This table contains 11 sheets that contain titanium. Their layer spacing and energy above the bulk were computed in VASP with rev-vdW-DF2.

| crystal | form | layer spacing (Å) | energy above the bulk (J/m²) |
|---|---|---|---|
| TiSn2Se6 | 2 layers | 6.11 | 0.32 |
| HfTiTe2Se2 | 2 layers | 6.44 | 0.37 |
| TiSe2 | 2 layers | 6.05 | 0.41 |
| TiTe2 | 4 layers | 6.71 | 0.44 |
| TiSnTe2Se2 | 2 layers | 6.49 | 0.36 |
| ZrTiTe4 | 2 layers | 6.64 | 0.43 |
| TiSeS | 2 layers | 5.90 | 0.39 |
| Ti2Te2C | 2 layers | 6.54 | 0.38 |
| TiCl3 | 2 layers | 5.87 | 0.24 |
| TiTaSnS6 | 2 layers | 5.73 | 0.35 |
| TiMnSe3 | 2 layers | 9.27 | 0.41 |

The energy above the bulk ranges from 0.24 J/m² for TiCl3 to 0.44 J/m² for TiTe2. Crystals with a higher energy above the bulk tend to have a larger layer spacing as well. This tendency is not followed by TiSe2 and TiSnTe2Se2. Although TiSe2 has the higher energy above the bulk (0.41 J/m², compared with 0.36 J/m² for TiSnTe2Se2), its layer spacing of 6.05 Å is smaller than the 6.49 Å of TiSnTe2Se2.